The density, formation energy and mean nearest-neighbour distance of crystals of space group P-6m2

This table holds calculated values, not measured ones: the density, formation energy and mean nearest-neighbour distance of 10 crystals of space group P-6m2, obtained with OFR2 in VASP. The mean atomic mass is not a result of the calculations. It follows from the formula.

\begin{tabular}{lrrrr}
\hline
crystal & density (g/cm³) & mean atomic mass (u) & formation energy (eV/atom) & mean nearest-neighbour distance (Å) \\
\hline
PtRu5 & 14.1 & 116.7 & 0.01 & 2.619 \\
CuRu5 & 11.9 & 94.8 & 0.09 & 2.605 \\
NiRu5 & 12.0 & 94.0 & 0.05 & 2.583 \\
AlRu5 & 10.9 & 88.7 & -0.12 & 2.617 \\
Al2SbAs & 5.1 & 62.7 & -0.11 & 2.692 \\
Nb5C2N3 & 8.0 & 53.1 & -1.00 & 2.228 \\
Zr5C2N3 & 6.8 & 52.2 & -1.09 & 2.324 \\
AlGaAg2O4 & 6.8 & 47.1 & -1.69 & 1.991 \\
Al2AsP & 3.9 & 40.0 & -0.34 & 2.557 \\
Ti5C2N3 & 5.0 & 30.5 & -1.10 & 2.155 \\
\hline
\end{tabular}

- As a tendency, the formation energy and the mean nearest-neighbour distance rise together in this table.
- The tendency does not hold for CuRu5 and Al2SbAs. The formation energy of CuRu5 is 0.09 eV/atom and that of Al2SbAs is −0.11 eV/atom, but the mean nearest-neighbour distance of CuRu5, 2.605 Å, is smaller than the 2.692 Å of Al2SbAs.
- The mean nearest-neighbour distance ranges from 1.991 Å for AlGaAg2O4 to 2.692 Å for Al2SbAs.